### Data set of crystals of space group P4_2/mnm with extinction coefficient at 193 nm and lattice parameter a

Listed below are the extinction coefficient at 193 nm and lattice parameter a of 6 crystals of space group P4_2/mnm, as calculated with r2SCAN in VASP. The mean atomic mass is not a result of the calculations. It follows directly from the chemical formula.

```
crystal  extinction coefficient at 193 nm  a (Å)  mean atomic mass (u)
LiO                                  0.01  4.700                    11
Ta2PdO6                              1.10  4.811                    63
BeO                                  0.00  4.612                    13
BeS                                  0.84  5.913                    21
In3Os                                2.58  7.040                   134
In3Fe                                2.37  6.825                   100
```

At the top end of the extinction coefficient at 193 nm range stands In3Os with 2.58. The bottom end is BeO with 0.00. Across the table, a higher mean atomic mass is mostly found in crystals whose extinction coefficient at 193 nm is higher. Not every pair follows this. LiO has a higher extinction coefficient at 193 nm than BeO, 0.01 against 0.00, yet its mean atomic mass is lower: 11 u against 13 u. Of the entries, 3 contain oxygen. Their mean extinction coefficient at 193 nm is 0.37, while the remaining crystals average 1.93.